Computed maximum shift of a host atom and defect formation energy of oxygen interstitials

The table below lists the maximum shift of a host atom and defect formation energy of 8 oxygen interstitials, calculated with SevenNet-0 in SevenNet.

| crystal | crystal structure | defect | max. shift of a host atom (Å) | defect formation energy (eV) |
|---|---|---|---|---|
| Li2SiO3 | Cmc2_1 | O interstitial, cell of 49 atoms | 0.74 | 1.881 |
| CuO | P4_2/mmc | O interstitial, cell of 33 atoms | 0.69 | 1.562 |
| LiSiNO | Pca2_1 | O interstitial, cell of 33 atoms | 0.40 | 1.319 |
| Sc2TiSiO7 | Cm | O interstitial, cell of 34 atoms | 0.93 | 1.081 |
| Ta2NbC3 | I4/mmm | O interstitial, cell of 31 atoms | 0.36 | 0.393 |
| Cu2SeO | P-4m2 | O interstitial, cell of 33 atoms | 0.87 | -0.137 |
| B2SbAs | P-4m2 | O interstitial, cell of 33 atoms | 0.60 | -1.178 |
| In4AsP3 | R-3m | O interstitial, cell of 33 atoms | 0.68 | -1.536 |

The largest maximum shift of a host atom in the table belonged to the O interstitial in Sc2TiSiO7, at 0.93 Å, and the smallest to the O interstitial in Ta2NbC3, at 0.36 Å. Sorting the entries by defect formation energy did not bring any order into the maximum shift of a host atom. The mean maximum shift of a host atom was 0.73 Å among the 5 crystals that contain oxygen and 0.55 Å among the rest. Each defect was neutral, and the pure elements served as the reservoir for exchanged atoms in the energies.